Poisson's ratio and density of crystals of two elements

The table listed the Poisson's ratio and density of 13 crystals of two elements, calculated with PET-OMAD-S in UPET.

```
crystal,Poisson's ratio,density (g/cm³)
GeC3 (P-4m2),0.17,5.29
InSe (Pnnm),0.26,6.29
Al2Mo (CdI2 type),0.28,5.57
InP (zinc blende),0.29,4.76
NaMg2 (Cmcm),0.30,1.56
GaBi (wurtzite),0.31,7.31
Al3Mo2 (I4/mmm),0.32,5.98
AlPt3 (I4/mcm),0.33,17.51
TiW6 (Fmmm),0.33,17.39
W2C (CdI2 type),0.34,17.01
ZrZn (CsCl type),0.36,7.29
MgAg2 (Immm),0.36,7.73
PdPt3 (Cu3Au type),0.40,19.36
```

- No crystal in the table exceeded PdPt3 in Poisson's ratio, which came to 0.40, and none fell below GeC3, at 0.17.
- Crystals with a higher density tended to have a higher Poisson's ratio as well.
- Not every crystal followed this tendency. InSe, with a density of 6.29 g/cm³, had a higher density than NaMg2 (1.56 g/cm³), yet its Poisson's ratio of 0.26 was lower than the 0.30 of NaMg2.